### Survey of crystals of space group P4mm with respect to band gap and mean nearest-neighbour distance

For 13 crystals of space group P4mm, the band gap and mean nearest-neighbour distance were calculated with PBE+rVV10L using VASP. The results are collected in the following table. Mean atomic masses are included for reference. They follow from the formula and are not outputs of the calculations.

| crystal | mean atomic mass (u) | band gap (eV) | mean nearest-neighbour distance (Å) |
|---|---|---|---|
| Cd2TeSe | 107.8 | 0.00 | 2.7746 |
| In2SbAs | 106.6 | 0.00 | 2.8514 |
| ZnCrTlFe | 94.4 | 0.00 | 2.6609 |
| ZrPbBr2O2 | 81.7 | 1.84 | 2.5089 |
| ZnCrInFe | 72.0 | 0.00 | 2.6487 |
| ZrCdBr2O2 | 65.9 | 1.37 | 2.4470 |
| CoBiO3 | 63.2 | 0.00 | 1.9676 |
| SrZrBr2O2 | 61.8 | 2.11 | 2.5033 |
| ZnCrGaFe | 60.7 | 0.00 | 2.5686 |
| ZnCrAlFe | 50.1 | 0.00 | 2.5593 |
| CoSbO3 | 45.7 | 0.00 | 1.9433 |
| SrTiO3 | 36.7 | 1.81 | 2.0852 |
| CoAsO3 | 36.4 | 0.00 | 1.8952 |

In general, the mean atomic mass is higher where the mean nearest-neighbour distance is larger, with some exceptions. Not every pair follows the trend, however. ZnCrGaFe has a larger mean nearest-neighbour distance than ZrCdBr2O2, with 2.5686 Å compared with 2.4470 Å, but its mean atomic mass of 60.7 u is lower than the 65.9 u of ZrCdBr2O2. Another exception is found for ZnCrAlFe and CoBiO3. Although ZnCrAlFe has the larger mean nearest-neighbour distance, at 2.5593 Å against 1.9676 Å, its mean atomic mass of 50.1 u is lower than the 63.2 u obtained for CoBiO3.

Whether all of these crystals can actually be prepared is not determined by the calculations, and several of them exist only on paper.